Poisson's ratio and elastic constant C33 of crystals that contain lanthanum

This data set holds 16 crystals that contain lanthanum with their Poisson's ratio and elastic constant C33, all calculated with PET-OMAD-S using UPET.

| crystal | structure | Poisson's ratio | C33 (GPa) |
|---|---|---|---|
| SrLaGe4 | P6/mmm | 0.392 | 78.03 |
| LaAgPb5 | P4/mmm | 0.429 | 57.39 |
| La2Bi | I4/mmm | 0.398 | 84.35 |
| La2Sc2SiSn | I4mm | 0.323 | 122.79 |
| La2S3 | P-3m1 | 0.364 | 60.81 |
| LaOs2Si2 | I4/mmm | 0.266 | 182.63 |
| Ca2LaPC | P4mm | 0.313 | 49.53 |
| La2Y2Si3 | P-6m2 | 0.401 | 76.15 |
| LaScO3 | P-6m2 | 0.364 | 347.40 |
| LaCdGe | P6_3mc | 0.255 | 67.62 |
| LaRu3B2 | P6/mmm | 0.334 | 371.55 |
| LaC2 | I4/mmm | 0.320 | 317.27 |
| LaAuSb2 | P4/nmm | 0.309 | 95.91 |
| LaRu2As2 | I4/mmm | 0.285 | 137.20 |
| CsLaSe2 | R-3m | 0.307 | 56.67 |
| La3C2I | P-3m1 | 0.381 | 94.24 |

Across these crystals, the elastic constant C33 and the Poisson's ratio varied without any clear relation to each other.